Crystals of space group P-43m, calculated density, lattice parameter a and minimum direct gap

The table lists density, lattice parameter a and minimum direct gap for 8 crystals of space group P-43m, calculated with WC in GPAW 26.7.0.

| crystal | density (g/cm³) | a (Å) | minimum direct gap (eV) |
|---|---|---|---|
| Si3P4 | 2.7 | 5.038 | 0.4 |
| Si3C5 | 3.3 | 4.183 | 1.3 |
| GaB3P4 | 3.4 | 4.783 | 0.2 |
| AlIn3P4 | 4.3 | 5.765 | 1.2 |
| Si3As4 | 4.3 | 5.296 | 0.5 |
| Ga3AlAs4 | 4.8 | 5.687 | 0.7 |
| TaCu3S4 | 5.1 | 5.455 | 2.3 |
| AlIn3As4 | 5.2 | 5.973 | 0.2 |

As lattice parameter a rises, density mostly rises too. Against this tendency, the lattice parameter a of AlIn3P4 exceeds that of TaCu3S4 (5.765 Å against 5.455 Å), while its density is lower: 4.3 g/cm³ against 5.1 g/cm³.

The density is highest for AlIn3As4, at 5.2 g/cm³, and lowest for Si3P4, at 2.7 g/cm³. The 3 entries that contain silicon average 3.4 g/cm³ in density, against 4.6 g/cm³ for all other entries.